For 16 crystals of space group Cmcm, the formation energy, volume per atom and net spin moment per atom were calculated with PBE using VASP. The results are collected in the following table.

```
crystal      formation energy (eV/atom)  volume per atom (Å³)  net moment per atom (μB)
MnCr3Co2C4                        0.305                  8.76                       0.0
Cr3Co3IrC7                        0.597                  9.63                       0.3
Mn3Fe2SiC                        −0.167                 10.28                       0.7
CoMo3B3                          −0.510                 10.29                       0.0
VOs3B4                           −0.206                 10.40                       0.2
MnAsO4                           −1.362                 12.14                       0.7
TaCrO4                           −2.344                 13.01                       0.5
Lu2Ga9Co3                        −0.455                 15.52                       0.0
Ca4Ni5As5                        −0.744                 18.32                       0.0
Ba2Ni4Ge5                        −0.424                 18.92                       0.0
Ca4Co4Si2Ge                      −0.386                 19.16                       0.0
LaAl2Co                          −0.358                 19.74                       0.0
La5Al3Fe2                        −0.211                 25.81                       0.2
SrCrIn4                          −0.093                 26.41                       0.6
BaFe3Pb6                          0.106                 26.64                       0.7
Rb3NiSb4                         −0.180                 40.77                       0.0
```

The largest volume per atom in the table belongs to Rb3NiSb4, at 40.77 Å³. The smallest belongs to MnCr3Co2C4, at 8.76 Å³. For these crystals, knowing the net spin moment per atom gives little indication of the volume per atom. PBE usually gives volumes slightly larger than measured, and so densities slightly too low.